This table shows the work function and density of states near the Fermi level of 10 films with (111) faces. None of the values is measured: all were calculated in GPAW with MS2. The crystal structures were relaxed beforehand with PBEsol, a different method from the one used for these values.

| crystal | crystal structure | film | work function (eV) | DOS within 0.2 eV of the Fermi level (states/eV per atom) |
|---|---|---|---|---|
| Ru(111) | fcc | 13.0 Å | 5.030 | 1.2 |
| Cu(111) | – | 8 Å, Cu at the surface | 4.898 | 0.3 |
| Cu3Au(111) | Cu3Au type | 8.6 Å | 4.999 | 0.3 |
| TaCo3(111) | Cu3Au type | 10.4 Å | 5.061 | 0.8 |
| Au2Pd3(111) | – | 11 Å, Au at the surface | 5.293 | 1.1 |
| TiZn3(111) | Cu3Au type | 11.1 Å | 3.915 | 0.7 |
| Au(111) | – | 7 Å, Au at the surface | 5.216 | 0.3 |
| Pd(111) | – | 11 Å, Pd at the surface | 5.232 | 2.0 |
| Fe2Au(111) | – | 7 Å, Fe at the surface | 4.487 | 1.6 |
| Sc3Zr3Al2(111) | – | 10 Å, Zr at the surface | 4.080 | 1.2 |

Among the crystals in the table, Au2Pd3(111) has the largest work function (5.293 eV), and TiZn3(111) has the smallest work function (3.915 eV). In this table the work function and the density of states near the Fermi level show no clear relation to each other. Au(111) and Pd(111) have nearly the same work function (5.216 eV and 5.232 eV), but clearly different densities of states near the Fermi level: 0.3 states/eV per atom and 2.0 states/eV per atom.